This table gives the volume per atom, band gap on the k-point mesh and maximum atomic spin moment of 9 crystals of space group Pnma as calculated with PBE+U in VASP. Gaps under 0.1 eV are given as zero. Unlike the other columns, the mean atomic mass needs no calculation. It is fixed by the chemical formula.

```
crystal,volume per atom (Å³),mean atomic mass (u),gap on the k-point mesh (eV),max. spin moment of an atom (μB)
CaFeSiO4,12.9,26.9,3.43,3.8
FeNiSiO4,11.0,29.5,3.01,3.8
FeAgSiO4,11.9,36.5,1.47,4.3
Cs2VO3F,23.7,54.8,3.76,0.0
CrIn2O3,14.1,54.9,0.00,3.0
Cs2Co2O3,23.1,61.7,1.72,2.5
VTl2O3,20.9,84.6,1.11,1.1
Gd2In3Ru2,22.4,123.0,0.00,7.0
EuAlAu,23.4,125.3,0.00,6.7
```

In most pairs of crystals, the one with the larger band gap on the k-point mesh has the lower mean atomic mass. Cs2VO3F and FeNiSiO4 go against this tendency: Cs2VO3F has the larger band gap on the k-point mesh (3.76 eV against 3.01 eV), yet its mean atomic mass is higher, 54.8 u against 29.5 u. A further exception is VTl2O3: its band gap on the k-point mesh of 1.11 eV is larger than that of CrIn2O3 (0.00 eV), yet its mean atomic mass of 84.6 u is higher than that of CrIn2O3, which is 54.9 u. Averaged over the 3 crystals that contain silicon, the band gap on the k-point mesh is 2.64 eV, and over the remaining ones it is 1.10 eV.